### Overview of electron affinity and minimum direct gap in films that contain phosphorus

The table below lists the electron affinity and minimum direct gap of 6 films that contain phosphorus, all calculated with PBE+D3 in GPAW 26.7.0. Structures were not relaxed in these runs but taken from a prior relaxation with LDA.

| crystal | crystal structure | film | electron affinity (eV) | minimum direct gap (eV) |
|---|---|---|---|---|
| Al2Ga2In2As5P(11-20) | – | 8 Å, P at the surface | 4.03 | 1.42 |
| B5As2P3(110) | – | 8 Å, As at the surface | 4.81 | 1.33 |
| B5P3N2(110) | – | 8 Å, N at the surface | 4.53 | 0.89 |
| BP(110) | – | 8 Å, P at the surface | 5.18 | 1.08 |
| InP(110) | zinc blende | 8.2 Å | 3.80 | 1.49 |
| Al3AsP2(100) | Imm2 | 7.8 Å | 4.34 | 1.61 |

There is a general tendency here: where the minimum direct gap is larger, the electron affinity is usually smaller. One exception is B5As2P3(110) against B5P3N2(110): B5As2P3(110) has the larger minimum direct gap (1.33 eV against 0.89 eV), yet its electron affinity is larger, at 4.81 eV compared with 4.53 eV. The minimum direct gap ranges from 0.89 eV for B5P3N2(110) up to 1.61 eV for Al3AsP2(100). The 3 crystals that contain boron have a mean minimum direct gap of 1.10 eV, compared with 1.51 eV for the rest.